Table of surface energy and minimum direct gap for films that contain antimony

The table below lists the surface energy and minimum direct gap of 17 films that contain antimony. All values were calculated with PBEsol in VASP.

```
crystal	crystal structure	film	surface energy (J/m²)	minimum direct gap (eV)
B3SbAs2(11-20)	P3m1	7.0 Å	1.4	0.56
KCdSb(100)	P4/nmm	7.2 Å	0.4	0.26
Al4SbP3(11-20)	R3m	8.0 Å	0.7	1.08
SrBiSbO6(11-20)	P312	8.2 Å	1.2	0.99
Bi2Sb2Te3S3(010)	Cm	8.3 Å	0.3	1.08
Ga3In2Sb5(11-20)	R3m	8.9 Å	0.5	0.88
SrZn2Sb2(11-20)	P-3m1	4.5 Å	0.5	1.51
NaSbTeSe(11-20)	R3m	8.4 Å	0.3	1.18
NaSbO3(11-20)	R-3	8.0 Å	1.1	1.91
Al4InSb5(11-20)	R3m	8.8 Å	0.6	1.08
Al5Sb2P3(100)	I-4m2	4.1 Å	0.6	1.13
GaSbP6(11-20)	R3m	7.3 Å	0.5	0.58
AlGa2Sb2As(11-20)	P3m1	8.5 Å	0.6	0.93
Na2Mg2SbAs(110)	Pmma	9.0 Å	0.6	0.89
Ga3Sb2P(010)	Imm2	12.5 Å	0.6	0.38
In3SbAs2(100)	I-4m2	6.6 Å	0.5	0.68
AlGa2SbAs2(100)	Pmn2_1	8.2 Å	0.6	0.99
```

The surface energy and the minimum direct gap show no clear relation in this table. At 1.91 eV, the minimum direct gap of NaSbO3(11-20) is the largest in the table. At the other end stands KCdSb(100), with 0.26 eV. For the 3 crystals that contain sodium, the mean minimum direct gap is 1.33 eV. It is 0.87 eV for all other crystals.